## Crystals that contain sulfur, band gap, density, formation energy and mean nearest-neighbour distance

Here are calculated band gap, density, formation energy and mean nearest-neighbour distance for 12 crystals that contain sulfur. The calculations were done with HSE06 in the unnamed plane-wave code.

```
crystal        structure  band gap (eV)  density (g/cm³)  formation energy (eV/atom)  mean nearest-neighbour distance (Å)
CdPb5S6             C2/m           1.34             7.25                      −0.572                                2.828
Cu2B2Te3S             C2           1.63             5.97                      −0.051                                2.164
InAgS2              R-3m           1.03             5.93                      −0.473                                2.679
HgPb3S4            P-43m           0.67             5.92                      −0.300                                2.696
InCuTeS               P1           0.47             5.45                      −0.475                                2.444
SnSeS             P4/mbm           0.00             5.27                      −0.163                                2.501
W2SO5               P4mm           1.64             5.20                      −1.762                                1.862
CuInS2             P-4m2           1.21             4.68                      −0.643                                2.377
Al3GaCd4As4S4        R3m           1.91             4.45                      −0.707                                2.406
Al2Ag2SeS3            C2           2.90             4.16                      −0.870                                2.355
MgGaInS4             R3m           1.75             3.71                      −0.873                                2.438
MgZnS2              P3m1           3.62             2.99                      −1.262                                2.376
```

I see a general tendency for a higher formation energy to go with a higher density. One exception is SnSeS: its formation energy is higher than that of CdPb5S6 (−0.163 eV/atom against −0.572 eV/atom), yet its density is lower (5.27 g/cm³ against 7.25 g/cm³). The highest density in the table belongs to CdPb5S6 (7.25 g/cm³), the lowest to MgZnS2 (2.99 g/cm³).